### Data on films that contain carbon: ionisation energy and minimum direct gap

The table below lists the ionisation energy and minimum direct gap of 6 films that contain carbon, all calculated with HSE06@PBE in GPAW. Each structure entered these calculations after a prior relaxation with LDA.

| crystal | crystal structure | film | ionisation energy (eV) | minimum direct gap (eV) |
|---|---|---|---|---|
| Y3C2Br(11-20) | P-3m1 | 7.2 Å | 2.941 | 1.118 |
| HfSiC2(11-20) | P3m1 | 5.0 Å | 3.984 | 1.351 |
| Al2CO(11-20) | P-6m2 | 5.1 Å | 5.379 | 3.464 |
| SiC(10-10) | P6_3mc | 5.3 Å, H-capped | 5.745 | 4.226 |
| BaCO3(001) | Pnma | 17.7 Å | 5.494 | 4.943 |
| NaCNO(11-20) | R3m | 3.5 Å | 7.575 | 6.351 |

There is a general tendency for the minimum direct gap to be larger in crystals whose ionisation energy is higher. SiC(10-10) and BaCO3(001) go against this: SiC(10-10) has the higher ionisation energy of the two (5.745 eV against 5.494 eV), yet its minimum direct gap is smaller (4.226 eV against 4.943 eV). At one end of the range stands NaCNO(11-20), whose ionisation energy of 7.575 eV is the highest in the table, and at the other end Y3C2Br(11-20), with 2.941 eV.